# Computed values for niobium-doped crystals that contain silicon: density of states near the Fermi level and substitution energy

This table gives calculated values of the density of states near the Fermi level and substitution energy for 8 niobium-doped crystals that contain silicon. The calculations were carried out with r2SCAN in VASP 6.6.1.

<table>
<tr><th>crystal</th><th>crystal structure</th><th>defect</th><th>DOS within 0.4 eV of the Fermi level (states/eV per atom)</th><th>substitution energy (eV)</th></tr>
<tr><td>WSi4C5</td><td>R3m</td><td>Nb-doped, cell of 40 atoms</td><td>0.19</td><td>−1.0</td></tr>
<tr><td>ZrTiSi4</td><td>F222</td><td>Nb-doped, cell of 36 atoms</td><td>0.32</td><td>−0.3</td></tr>
<tr><td>TiSi2</td><td>P6_222</td><td>Nb-doped, cell of 27 atoms</td><td>0.36</td><td>−0.2</td></tr>
<tr><td>Ti5Si3</td><td>P6_3/mcm</td><td>Nb-doped, cell of 32 atoms</td><td>0.63</td><td>0.2</td></tr>
<tr><td>HfTi7Si8</td><td>Pm</td><td>Nb-doped, cell of 32 atoms</td><td>0.36</td><td>0.2</td></tr>
<tr><td>V3Si</td><td>Pm-3n</td><td>Nb-doped, cell of 32 atoms</td><td>1.14</td><td>0.4</td></tr>
<tr><td>HfSi</td><td>Pnma</td><td>Nb-doped, cell of 32 atoms</td><td>0.27</td><td>0.5</td></tr>
<tr><td>WSi2</td><td>I4/mmm</td><td>Nb-doped, cell of 48 atoms</td><td>0.14</td><td>2.7</td></tr>
</table>

No clear connection between the density of states near the Fermi level and the substitution energy can be seen among these crystals. The density of states near the Fermi level ranges from 0.14 states/eV per atom for Nb-doped WSi2 to 1.14 states/eV per atom for Nb-doped V3Si.